Single layers: density of states near the Fermi level and work function

Values: density of states near the Fermi level and work function of 9 single layers, obtained from PBE calculations run in PySCF. All structures had been relaxed with PBEsol first.

| crystal | DOS within 0.2 eV of the Fermi level (states/eV per atom) | work function (eV) |
|---|---|---|
| NbWS4 | 0.422 | 5.90 |
| NbWSe4 | 0.558 | 5.30 |
| CrTe2 | 0.539 | 5.20 |
| NbWTe4 | 0.645 | 4.96 |
| SiTe2 | 0.440 | 4.78 |
| VTe2 | 0.555 | 4.55 |
| ReMoS4 | 0.498 | 4.30 |
| FeBiSbTe4 | 0.580 | 4.30 |
| GeSnTe4 | 0.527 | 4.16 |

The density of states near the Fermi level is highest for NbWTe4, at 0.645 states/eV per atom, and lowest for NbWS4, at 0.422 states/eV per atom. No clear link between density of states near the Fermi level and work function appears in these values.